A table of mean nearest-neighbour distance and density for crystals of two elements

In this example, UPET 0.3.1 and PET-OMat-S+D3(BJ) were used to calculate the mean nearest-neighbour distance and density for 10 crystals of two elements, and the results are collected in the table below. The column with the mean atomic mass is worked out from the formula and is not an output of the calculations.

\begin{tabular}{lrrr}
\hline
crystal & mean nearest-neighbour distance (Å) & mean atomic mass (u) & density (g/cm³) \\
\hline
SiC (zinc blende) & 1.882 & 20 & 3.2 \\
YP5 (P2\_1/m) & 2.290 & 41 & 3.5 \\
MgTe (zinc blende) & 2.780 & 76 & 3.8 \\
GaS (R-3m) & 2.346 & 51 & 3.9 \\
SnS2 (P4\_2/nmc) & 2.428 & 61 & 4.0 \\
CuCl (P4\_2/ncm) & 2.148 & 49 & 4.1 \\
TiO2 (P4\_2/mnm) & 1.955 & 27 & 4.2 \\
ZrC (zinc blende) & 2.188 & 52 & 5.3 \\
InAs (wurtzite) & 2.647 & 95 & 5.5 \\
CeO2 (fluorite) & 2.352 & 57 & 7.1 \\
\hline
\end{tabular}

Next, compare mean nearest-neighbour distance and mean atomic mass. In this table, a larger mean nearest-neighbour distance usually goes along with a higher mean atomic mass. Looking closely, YP5 and CuCl do not fit the pattern. The mean nearest-neighbour distance is 2.290 Å for YP5 and 2.148 Å for CuCl, while the mean atomic mass is 41 u for YP5 and 49 u for CuCl, so the mean atomic mass of YP5 is lower. The largest mean nearest-neighbour distance belongs to MgTe, at 2.780 Å. At the other end sits SiC, whose mean nearest-neighbour distance of 1.882 Å is the smallest in the table.